### Crystals of space group P3m1: densities of states near the Fermi level

For 14 crystals of space group P3m1 I calculated densities of states near the Fermi level with r2SCAN. The runs were done in VASP 6.6.1, and the results are in the table. Before these calculations, all crystal structures were relaxed with PBEsol. Mean atomic mass is fixed by composition and is listed for reference, not as a result.

```
crystal	mean atomic mass (u)	DOS within 0.2 eV of the Fermi level (states/eV per atom)
CaAlAs	47.33	0.06
ZrHfTiN3	59.93	0.33
B3PN2	15.24	0.05
AlIn2Sb2As	95.84	0.02
GeSn	95.67	0.09
HgBiS2	118.42	0.53
Ge3SnPb4	145.67	0.24
GaInBi2	150.63	0.06
AuBiS2	117.52	0.25
HfTaNbN3	82.39	0.37
Co2NiSiGe2	58.32	0.51
Al6CoNi3	39.69	0.37
Ga2InBi3	146.87	0.08
In2BAs3	77.54	0.05
```

Sorted by density of states near the Fermi level, the mean atomic mass values are scattered without a clear pattern. The density of states near the Fermi level of HgBiS2 is the highest in the set (0.53 states/eV per atom), and that of AlIn2Sb2As is the lowest (0.02 states/eV per atom).